### Computed formation energy, density and volume per atom of crystals that contain titanium

For 8 crystals that contain titanium, formation energy, density and volume per atom were calculated with PBE in CP2K and are tabulated below.

\begin{tabular}{lrrrr}
\hline
crystal & structure & formation energy (eV/atom) & density (g/cm³) & volume per atom (Å³) \\
\hline
TiTa2VB4 & P2/m & -0.548 & 9.19 & 11.4 \\
TiPdGe & P-62m & -0.661 & 7.85 & 16.0 \\
TiNbW2O8 & Pmmm & -2.271 & 7.76 & 11.3 \\
Ti3WSi5Ge3 & P2 & -0.351 & 6.41 & 14.8 \\
BaTiSe3 & Amm2 & -1.453 & 5.16 & 27.2 \\
TiO2 & P6\_422 & -3.005 & 2.19 & 20.2 \\
TiSiO4 & P321 & -2.837 & 2.03 & 19.1 \\
ZrTiO4 & F-43m & -3.111 & 2.01 & 28.0 \\
\hline
\end{tabular}

A larger volume per atom tends to go with a lower density. One departure: BaTiSe3 exceeds TiSiO4 in volume per atom (27.2 Å³ against 19.1 Å³), while its density of 5.16 g/cm³ is higher than the 2.03 g/cm³ of TiSiO4. The higher density of BaTiSe3 relative to TiSiO4, despite more volume per atom, follows from its heavier atoms: a mean atomic mass of 84.4 u against 23.3 u. Extremes of volume per atom: ZrTiO4 at 28.0 Å³ and TiNbW2O8 at 11.3 Å³.